### Table of band gap, mean nearest-neighbour distance and effective hole mass for sheets that contain selenium

The band gap, mean nearest-neighbour distance and effective hole mass of 16 sheets that contain selenium were obtained from PBE+D3(BJ) calculations run in the unnamed plane-wave code, and the results are tabulated here.

| crystal | form | band gap (eV) | mean nearest-neighbour distance (Å) | hole mass (mₑ) |
|---|---|---|---|---|
| Ga2TeSe | single layer | 1.251 | 2.513 | 0.192 |
| ZnSnSe2 | single layer | 1.337 | 2.564 | 0.234 |
| Bi3SbTe3Se3 | 2 layers | 0.450 | 2.925 | 0.242 |
| Bi3SbTe5Se | 2 layers | 0.480 | 3.001 | 0.284 |
| GeSnSe3S | single layer | 0.307 | 2.544 | 0.367 |
| Sn4Se5S3 | single layer | 0.810 | 2.648 | 0.401 |
| ZnCd3Se4 | 3 layers | 1.164 | 2.622 | 0.417 |
| Hg3AsSe3SI | 3 layers | 0.774 | 2.526 | 0.485 |
| InBiSe3 | 3 layers | 0.555 | 2.799 | 0.549 |
| Bi2Sb2Te5Se | 3 layers | 0.312 | 3.030 | 0.753 |
| W2SeS3 | 3 layers | 0.694 | 2.428 | 0.899 |
| W2MoSeS5 | 2 layers | 1.257 | 2.417 | 0.945 |
| GaInTeSe | 3 layers | 0.671 | 2.638 | 1.345 |
| In2TeSe | 2 layers | 0.781 | 2.754 | 1.641 |
| GaSe | single layer | 2.048 | 2.461 | 2.901 |
| Ga3In3TeSe5 | 2 layers | 1.107 | 2.540 | 3.176 |

No crystal in the table had an effective hole mass above that of Ga3In3TeSe5, which was 3.176 mₑ, or below that of Ga2TeSe, which was 0.192 mₑ. No clear relation between the mean nearest-neighbour distance and the effective hole mass was seen in this table.